Point defects in crystals that contain sulfur and their gap between filled and empty levels and defect formation energy

For 6 point defects in crystals that contain sulfur we calculated the gap between filled and empty levels and defect formation energy with PBEsol in Quantum ESPRESSO 7.5, and the table collects those values.

| crystal | crystal structure | defect | gap between filled and empty levels (eV) | defect formation energy (eV) |
|---|---|---|---|---|
| CoSbS | P2_13 | S-on-Sb antisite, cell of 24 atoms | 0.000 | 0.362 |
| CrAuS2 | R-3m | C interstitial, cell of 33 atoms | 0.346 | 3.418 |
| Zn3BeSeS3 | P3m1 | Se-on-S antisite (site 2 of 3), cell of 32 atoms | 1.972 | 0.461 |
| CaSO4 | Pmn2_1 | O vacancy (site 1 of 3), cell of 23 atoms | 5.263 | 3.080 |
| Zn3HgSeS3 | P3m1 | S-on-Se antisite, cell of 32 atoms | 0.756 | -0.304 |
| Na4Ag4Te2SeS | I4mm | Na vacancy (next to 4 Ag, 1 Se and 4 Te), cell of 23 atoms | 0.000 | 1.797 |

So here the defect formation energy doesn't follow the gap between filled and empty levels in any obvious way. These are neutral defects. Their energies are given for exchanging atoms with the pure elements.